# Density of states near the Fermi level and work function of films that contain gallium

All values in the following table come from WC calculations in SIESTA 5.4.2 and give the density of states near the Fermi level and work function of 10 films that contain gallium. Before these calculations, all structures were relaxed with PBEsol.

```
crystal             crystal structure                     film  DOS within 0.2 eV of the Fermi level (states/eV per atom)  work function (eV)
GaCo3(0001)                  P6_3/mmc                    6.1 Å                                                      1.268                 4.8
GaPt2Sb(100)                   Pmn2_1                    3.8 Å                                                      0.634                 4.4
Ga3InC3(11-20)                  P-6m2                    6.9 Å                                                      0.267                 4.4
MnGaNi2(100)                   I4/mmm                    7.5 Å                                                      0.710                 4.3
Ta3Ga2Si3Ge(001)                    –  13 Å, Ga at the surface                                                      0.440                 3.9
YGaPt2(10-10)                       –  11 Å, Pt at the surface                                                      0.477                 3.5
Y3Ga3Au2Pt4(10-10)                  –  11 Å, Au at the surface                                                      0.539                 3.4
Y3Ga3Pd2Pt4(10-10)                  –  11 Å, Pd at the surface                                                      0.540                 3.2
Y3Ga3Ni2Pt4(10-10)                  –  11 Å, Ni at the surface                                                      0.581                 3.0
BaLi2Ga2(100)                  I4/mmm                    4.9 Å                                                      0.547                 1.6
```

The work function ranges from 1.6 eV for BaLi2Ga2(100) up to 4.8 eV for GaCo3(0001). The work function does not follow the density of states near the Fermi level in any recognisable pattern across this set.